## Work function and density of states near the Fermi level for films with (11-20) faces

The table lists the work function and density of states near the Fermi level of 6 films with (11-20) faces, calculated with MS2 in GPAW. Before these calculations, all structures had been relaxed with PBE.

| crystal | crystal structure | film | work function (eV) | DOS within 0.2 eV of the Fermi level (states/eV per atom) |
|---|---|---|---|---|
| TiSiN2(11-20) | R-3m | 8.3 Å | 4.271 | 0.34 |
| W6Mo(11-20) | R-3 | 6.0 Å | 4.534 | 1.04 |
| ZnSiAsP(11-20) | R3m | 9.7 Å | 4.939 | 0.22 |
| PdSe(11-20) | NiAs type | 3.9 Å | 4.795 | 0.88 |
| ZrTaCN(11-20) | R3m | 6.4 Å | 3.474 | 0.42 |
| VB2(11-20) | P6/mmm | 9.0 Å | 5.149 | 0.43 |

No clear trend connects the density of states near the Fermi level with the work function here. Of all entries, VB2(11-20) reaches the largest work function with 5.149 eV, while ZrTaCN(11-20) stays at 3.474 eV, the smallest value listed.